**Films that contain barium and their ionisation energy, surface energy and band gap**

We ran PBEsol calculations in VASP 6.6.1 on 17 films that contain barium, and what you see in the table are the resulting ionisation energy, surface energy and band gap.

```
crystal           crystal structure    film  ionisation energy (eV)  surface energy (J/m²)  band gap (eV)
Ba2LaTaO6(010)                 C2/m   9.1 Å                     5.0                  1.203            2.1
BaSrTiSnO6(100)                 I-4   8.5 Å                     6.1                  1.141            2.3
Ba2CdAs2(100)                Cmc2_1   6.8 Å                     3.5                  0.827            0.6
Ba3Sc2O6(101)                I4/mmm   8.1 Å                     4.2                  0.736            2.8
BaTlSiH(11-20)                 P3m1   6.8 Å                     3.8                  0.730            0.1
Ba3In2O6(101)                I4/mmm   4.1 Å                     4.5                  0.713            1.2
Ba2PCl(11-20)                  R-3m   6.9 Å                     2.9                  0.675            0.6
BaZn2As2(101)                I4/mmm  11.7 Å                     4.5                  0.643            0.3
BaCa2As2(100)                Cmc2_1   4.6 Å                     3.2                  0.626            0.8
BaS(11-20)                NiAs type   8.7 Å                     4.1                  0.616            2.1
BaSrZn2S2O2(010)               Amm2   3.9 Å                     5.1                  0.555            2.7
BaZnF4(110)                  Cmc2_1   4.0 Å                     6.8                  0.443            4.9
BaSrHgAs2(11-20)               P3m1   9.2 Å                     3.9                  0.392            0.8
BaIF(100)                    P4/nmm   6.9 Å                     4.8                  0.391            3.3
BaTe3(100)                  P-42_1m   4.0 Å                     4.3                  0.388            0.6
BaAlAgH6(110)                 F-43m   5.4 Å                     4.7                  0.335            1.8
CsBaI3(010)                    Pnma  10.5 Å                     5.8                  0.191            3.6
```

- Among these crystals, BaZnF4(110) has the highest ionisation energy, 6.8 eV, while Ba2PCl(11-20) has the lowest, 2.9 eV.
- So band gap and ionisation energy tend to rise together, and a larger band gap generally means a higher ionisation energy.
- Not every crystal fits, though. BaCa2As2(100) has a band gap of 0.8 eV against 0.3 eV for BaZn2As2(101), but its ionisation energy, at 3.2 eV, is lower than the 4.5 eV of BaZn2As2(101).